The table below lists the band gaps of 8 crystals that contain barium, calculated with RPBE in ABINIT. Each crystal structure had first been relaxed with PBEsol, and these calculations build on that. Keep in mind that the mean atomic mass comes straight from the formula, not from the calculations.

```
crystal	mean atomic mass (u)	band gap (eV)
BaTi2PbO6 (Pmm2)	53.63	2.102
Ba3ZrSn2O9 (P-3m1)	58.98	2.898
BaZr2PbO6 (P4/mmm)	62.30	3.433
BaSnO3 (cubic perovskite)	60.81	0.909
BaSrHf2O6 (I-42m)	67.79	4.121
Ba2SrTi3O9 (Amm2)	43.32	2.093
BaZr2PbO6 (Pmm2)	62.30	3.486
BaSr2O3 (P-3m1)	60.09	2.859
```

In general, where the band gap is larger, the mean atomic mass is higher too, with some exceptions. BaTi2PbO6 and BaSnO3 go against this: BaTi2PbO6 has a band gap of 2.102 eV and BaSnO3 one of 0.909 eV, but the mean atomic mass is 53.63 u for BaTi2PbO6 and 60.81 u for BaSnO3, so that of BaTi2PbO6 is lower. Splitting the table helps here: 3 crystals contain zirconium, with a mean band gap of 3.272 eV, against 2.417 eV for the others. BaSrHf2O6 has the largest band gap in the table, at 4.121 eV, and BaSnO3 the smallest, at 0.909 eV.